**Crystals of space group Pm, mean nearest-neighbour distance and effective hole mass**

Listed below are mean nearest-neighbour distance and effective hole mass of 11 crystals of space group Pm. All values were calculated with PBE using VASP.

\begin{tabular}{lrr}
\hline
crystal & mean nearest-neighbour distance (Å) & hole mass (mₑ) \\
\hline
Cs3TlPb4Br12 & 3.130 & 3.14 \\
Mg4TeSe2S & 2.556 & 0.52 \\
Mg3Zn5Se7S & 2.473 & 0.35 \\
Ga4TeSeS2 & 2.410 & 0.81 \\
Ga3InP4 & 2.402 & 0.22 \\
La3LuO6 & 2.294 & 2.14 \\
Ga2BP3 & 2.158 & 0.24 \\
Li2SbH2Cl & 2.033 & 0.47 \\
V3Sb3N8 & 1.881 & 0.75 \\
AlIn2BN4 & 1.800 & 0.40 \\
CrInH2O4 & 1.414 & 2.85 \\
\hline
\end{tabular}

Knowing the effective hole mass of a crystal here says little about its mean nearest-neighbour distance. Of all entries, Cs3TlPb4Br12 has the largest mean nearest-neighbour distance (3.130 Å) and CrInH2O4 the smallest (1.414 Å).